Table of density and mean nearest-neighbour distance, crystals that contain selenium

Calculated density and mean nearest-neighbour distance for 8 crystals that contain selenium follow. Method: PBE, program: ABINIT. PBE tends to overestimate volumes slightly. Densities are therefore slightly too low.

```
crystal       structure  density (g/cm³)  mean nearest-neighbour distance (Å)
MgSe          rock salt             4.10                                2.755
In2CdSe4          P-42m             5.14                                2.651
Zn2TeSe           P-4m2             5.29                                2.552
PbSe        zinc blende             5.78                                2.988
Zr2HfTiSe8        I-42m             6.00                                2.586
SnPbSeS            Pmm2             6.42                                2.890
ZnHgTeSe            R3m             6.53                                2.644
HfSe2          P4_2/nmc             7.78                                2.673
```

The table gives no clear connection between mean nearest-neighbour distance and density. PbSe has the largest mean nearest-neighbour distance, 2.988 Å. Zn2TeSe has the smallest, 2.552 Å.